Calculated density of states near the Fermi level, net spin moment per atom and Fermi velocity are given for 13 crystals of space group P-3m1. The calculations used PBEsol and were run in GPAW 26.7.0. The crystal structures had been relaxed with PBE before these calculations.

| crystal | DOS within 0.2 eV of the Fermi level (states/eV per atom) | net moment per atom (μB) | mean Fermi velocity (×10⁵ m/s) |
|---|---|---|---|
| Co3B | 1.0 | 0.743 | 2.932 |
| NbMnSb2 | 0.7 | 0.863 | 2.889 |
| AlCo3 | 1.1 | 1.009 | 2.467 |
| MnCuTe2 | 0.5 | 0.993 | 4.724 |
| FeCo3 | 1.1 | 1.798 | 2.628 |
| CrAuSe2 | 0.3 | 0.770 | 3.810 |
| CoCu2 | 0.8 | 0.520 | 3.918 |
| MnCdTe2 | 0.3 | 1.208 | 3.801 |
| VCuS2 | 1.0 | 0.479 | 1.339 |
| VMnAs2 | 0.8 | 0.817 | 2.597 |
| VCrAs2 | 0.7 | 0.842 | 2.561 |
| CrAuTe2 | 0.4 | 0.801 | 5.197 |
| NbMnBi2 | 0.6 | 0.934 | 2.759 |

Sorting the crystals by net spin moment per atom gives no systematic ordering of the Fermi velocity. For the 3 crystals in the table that contain copper, the net spin moment per atom averages 0.664 μB. The remaining crystals average 0.979 μB. A similar net spin moment per atom does not imply a similar Fermi velocity: VMnAs2 and CrAuTe2 have net spin moments per atom of 0.817 μB and 0.801 μB, but Fermi velocities of 2.597 ×10⁵ m/s and 5.197 ×10⁵ m/s. Of the crystals listed, FeCo3 has the largest net spin moment per atom, at 1.798 μB, and VCuS2 the smallest, at 0.479 μB.